The table lists the surface energy and mean nearest-neighbour distance of 17 films that contain arsenic, calculated with MACE-MPA-0 in MACE.

| crystal | crystal structure | film | surface energy (J/m²) | mean nearest-neighbour distance (Å) |
|---|---|---|---|---|
| LiGaAsI(11-20) | R3m | 6.2 Å | 0.33 | 2.533 |
| In3SbAsP(010) | Cm | 8.9 Å | 0.43 | 2.614 |
| InAs(110) | zinc blende | 8.8 Å | 0.45 | 2.651 |
| Al2SbAs(11-20) | R3m | 12.7 Å | 0.52 | 2.508 |
| AlGa3As2P2(010) | Cm | 6.0 Å | 0.67 | 2.364 |
| NiAs2(010) | Pnnm | 8.6 Å | 0.71 | 2.341 |
| Al4SbAs2P(11-20) | R3m | 6.1 Å | 0.59 | 2.425 |
| RuAsP(100) | Pmn2_1 | 7.3 Å | 1.41 | 2.324 |
| Ga2AsP(11-20) | R3m | 7.8 Å | 0.62 | 2.379 |
| GaIn3As4(11-20) | R3m | 6.5 Å | 0.48 | 2.579 |
| MgSnAs2(11-20) | R3m | 6.4 Å | 0.47 | 2.610 |
| Al2GaAs3(11-20) | P3m1 | 8.0 Å | 0.62 | 2.454 |
| AlGaSbAs(11-20) | P3m1 | 4.2 Å | 0.44 | 2.492 |
| AlGa4As4P(100) | Imm2 | 8.0 Å | 0.61 | 2.416 |
| GdCuAs2(100) | P4/nmm | 3.9 Å | 0.84 | 2.570 |
| AlIn2As3(11-20) | P3m1 | 4.3 Å | 0.43 | 2.528 |
| AlGaInAs3(010) | Imm2 | 10.4 Å | 0.54 | 2.502 |

RuAsP(100) has the highest surface energy in the table at 1.41 J/m², while LiGaAsI(11-20) has the lowest at 0.33 J/m². A larger mean nearest-neighbour distance mostly goes with a lower surface energy. GdCuAs2(100) departs from this trend: its mean nearest-neighbour distance of 2.570 Å exceeds the 2.425 Å of Al4SbAs2P(11-20), yet its surface energy of 0.84 J/m² is higher than the 0.59 J/m² of Al4SbAs2P(11-20).